# Calculated gap between filled and empty levels, maximum shift of a host atom and maximum atomic spin moment of gallium vacancies in crystals that contain nitrogen

The table below gives the gap between filled and empty levels, maximum shift of a host atom and maximum atomic spin moment of 13 gallium vacancies in crystals that contain nitrogen. All values were calculated with PBE in VASP 6.6.1.

```
crystal,crystal structure,defect,gap between filled and empty levels (eV),max. shift of a host atom (Å),max. spin moment of an atom (μB)
GaN,wurtzite,"Ga vacancy, +4.5% biaxial strain in the (0001) plane, cell of 35 atoms",0.10,0.31,0.5
Ga4InN5,R3m,"Ga vacancy (site 4 of 4), cell of 29 atoms",0.03,0.27,0.5
GaAl3N4,Pm,"Ga vacancy, cell of 31 atoms",0.38,0.18,0.4
AlGa5N6,Cm,"Ga vacancy (site 4 of 5), cell of 35 atoms",0.14,0.22,0.4
ScAl2Ga3N6,Cm,"Ga vacancy (site 3 of 3), cell of 35 atoms",0.07,0.25,0.5
GaInN2,P3m1,"Ga vacancy (site 2 of 2), cell of 31 atoms",0.00,0.28,0.5
AlGa4InN6,P3m1,"Ga vacancy (site 1 of 4), cell of 35 atoms",0.00,0.28,0.5
GaIn3N4,P3m1,"Ga vacancy, cell of 31 atoms",0.00,0.33,0.5
Ga5InN6,Pm,"Ga vacancy (site 2 of 5), cell of 23 atoms",0.00,0.27,0.5
GaAlN2,Pmc2_1,"Ga vacancy, cell of 31 atoms",0.36,0.21,0.4
AlGaIn2N4,I-42m,"Ga vacancy, cell of 31 atoms",0.00,0.43,0.2
Al2GaInN4,Pm,"Ga vacancy, cell of 31 atoms",0.14,0.28,0.4
Ga2InN3,P3m1,"Ga vacancy (site 1 of 4), cell of 35 atoms",0.00,0.36,0.5
```

Of the crystals in the table, the Ga vacancy in AlGaIn2N4 has the largest maximum shift of a host atom (0.43 Å) and the Ga vacancy in GaAl3N4 the smallest (0.18 Å). On the whole, a larger gap between filled and empty levels goes together with a smaller maximum shift of a host atom in this table. The tendency does not hold for the Ga vacancy in GaN and the Ga vacancy in Ga5InN6. With 0.10 eV against 0.00 eV, the Ga vacancy in GaN has the larger gap between filled and empty levels, but with 0.31 Å against 0.27 Å, its maximum shift of a host atom is larger. If we separate the 8 crystals that contain indium from the rest, their mean maximum shift of a host atom is 0.31 Å, against 0.23 Å for the rest.